**Crystals of space group R-3m: calculated net spin moments per atom**

Using FLEUR at the PBE level, we have calculated the net spin moments per atom of 6 crystals of space group R-3m. The results are collected in the table below. The mean atomic mass listed in the table is obtained from the composition alone and not from the calculations.

| crystal | net moment per atom (μB) | mean atomic mass (u) |
|---|---|---|
| Nb2Ni3Ag | 0.269 | 78.3 |
| Co3Pd | 1.362 | 70.8 |
| Ni3Cu | 0.413 | 59.9 |
| Mn2HgIr4Ge | 1.017 | 144.0 |
| FeO | 0.000 | 35.9 |
| NaRuO2 | 0.250 | 39.0 |

Co3Pd shows the largest net spin moment per atom of the set (1.362 μB). At the other end lies FeO, with 0.000 μB. In broad terms, the mean atomic mass tends to be higher where the net spin moment per atom is larger. One exception is Co3Pd relative to Nb2Ni3Ag. The net spin moment per atom is 1.362 μB for Co3Pd and 0.269 μB for Nb2Ni3Ag, but the mean atomic mass of Co3Pd, 70.8 u, is lower than the 78.3 u of Nb2Ni3Ag.